Please find below the outward shift of the neighbours and maximum shift of a host atom of 12 point defects in crystals that contain silicon, which I calculated with PBE in GPAW.

```
crystal	crystal structure	defect	mean outward shift of neighbours (Å)	max. shift of a host atom (Å)
NiSi2	fluorite	Si-on-Ni antisite, cell of 24 atoms	0.076	0.1
ZrTiSi4	Amm2	Ti-on-Zr antisite, cell of 30 atoms	-0.047	0.1
Si3Ge2	R3m	Si vacancy (site 6 of 6), cell of 39 atoms	-0.110	0.3
SiGe	zinc blende	Si vacancy, cell of 31 atoms	-0.126	0.1
Si3Ge7	R3m	Ge vacancy (site 5 of 7), cell of 39 atoms	-0.243	0.4
Si6Ge5Sn	P3m1	Si vacancy (site 2 of 6), cell of 35 atoms	-0.545	2.0
Si13Ge3	Cm	Ge vacancy (site 3 of 3), cell of 31 atoms	-0.246	0.3
SiGe7	Amm2	Si-on-Ge antisite (site 2 of 5), cell of 32 atoms	-0.043	0.0
Si11Ge	Cm	Si vacancy (site 1 of 11), cell of 35 atoms	-0.113	0.2
SnGeSiC	R3m	Sn-on-Ge antisite, −2% biaxial strain in the (0001) plane, cell of 28 atoms	0.107	0.1
CoSi2	fluorite	Si-on-Co antisite, cell of 24 atoms	0.143	0.1
Si4GeSn2C5	P3m1	C vacancy (site 2 of 5), cell of 35 atoms	-0.219	1.3
```

Crystals with a larger outward shift of the neighbours tend, on the whole, to have a smaller maximum shift of a host atom. This does not hold for the Si-on-Co antisite in CoSi2 and the Si-on-Ge antisite in SiGe7. The outward shift of the neighbours of the Si-on-Co antisite in CoSi2 is larger, at 0.143 Å against -0.043 Å, but its maximum shift of a host atom is larger, at 0.1 Å against 0.0 Å. Of the crystals in the table, 9 contain germanium. Their mean outward shift of the neighbours is -0.171 Å, while that of the others is 0.057 Å.